The table below lists the electron affinity, ionisation energy and minimum direct gap of 9 films with (010) faces, all calculated with r2SCAN+D3(BJ) in the unnamed plane-wave code. We used structures that had previously been relaxed with PBEsol.

```
crystal             crystal structure    film  electron affinity (eV)  ionisation energy (eV)  minimum direct gap (eV)
CdSbS2Br(010)                    C2/m   7.8 Å                     4.1                     6.3                      2.3
CaZrS3(010)                      Pnma   5.5 Å                     4.3                     6.3                      2.1
MgZnCdO3(010)                      Cm   8.3 Å                     4.1                     5.8                      1.8
Sc3AlN4(010)                     C2/m   6.2 Å                     2.2                     3.6                      1.7
RbTlTe(010)                      Pnma  10.2 Å                     2.3                     3.9                      1.6
AlGa2In3As3P3(010)                 Cm  12.2 Å                     4.0                     5.3                      1.6
AlGaIn2As3P(010)                   Cm  10.3 Å                     4.2                     5.3                      1.5
GaInN2(010)                        Cm   6.7 Å                     4.5                     5.7                      1.2
GeSn2N4(010)                   P2_1/m   8.3 Å                     5.5                     5.9                      0.4
```

Splitting the table, we find a mean ionisation energy of 4.7 eV for the 3 crystals that contain aluminium and of 5.7 eV for all others. Broadly, where the electron affinity is larger, the ionisation energy is higher too. One departure concerns GaInN2(010) and CdSbS2Br(010). With 4.5 eV, GaInN2(010) has a larger electron affinity than CdSbS2Br(010) with 4.1 eV, but its ionisation energy is lower: 5.7 eV compared with 6.3 eV.